## Table of maximum shift of a host atom, outward shift of the neighbours and defect formation energy for point defects in crystals that contain barium

The following table holds calculated values. It gives the maximum shift of a host atom, outward shift of the neighbours and defect formation energy for 10 point defects in crystals that contain barium. The calculations used MACE-MPA-0 in MACE 0.3.16.

```
crystal,crystal structure,defect,max. shift of a host atom (Å),mean outward shift of neighbours (Å),defect formation energy (eV)
BaZr2PbO6,Amm2,"O vacancy (site 4 of 4), cell of 29 atoms",0.95,0.2,5.121
BaAl4PbTe8,P422,"Al vacancy (site 1 of 2), cell of 27 atoms",0.42,0.2,2.806
Ba2TaBiO6,R-3,"Ta-on-Bi antisite, cell of 40 atoms",0.36,-0.3,-2.772
BaCl2,Pnma,"Cl vacancy (3-fold site), cell of 23 atoms",0.26,0.2,3.719
BaTiO3,P6_3/mmc,"O vacancy (site 2 of 2), cell of 29 atoms",0.21,0.2,4.631
Ba3AlAs3,Cmce,"As vacancy (next to 1 Al), cell of 27 atoms",0.20,0.1,2.878
Ba2PdO3,Immm,"O vacancy (next to 2 Pd), cell of 29 atoms",0.15,-0.1,2.651
Ba2TiPbO6,P4mm,"Pb-on-Ba antisite, cell of 40 atoms",0.09,0.0,3.743
Ba2LiOsO6,Fm-3m,"Li vacancy, cell of 39 atoms",0.06,0.1,3.417
BaCu4As2,R-3m,"Ba vacancy, cell of 27 atoms",0.03,0.0,2.237
```

The table shows a tendency. The outward shift of the neighbours mostly grows with the defect formation energy. The Pb-on-Ba antisite in Ba2TiPbO6 and the Al vacancy in BaAl4PbTe8 go against this tendency. The defect formation energy of the Pb-on-Ba antisite in Ba2TiPbO6 is higher, at 3.743 eV against 2.806 eV. Yet its outward shift of the neighbours is smaller, at 0.0 Å against 0.2 Å.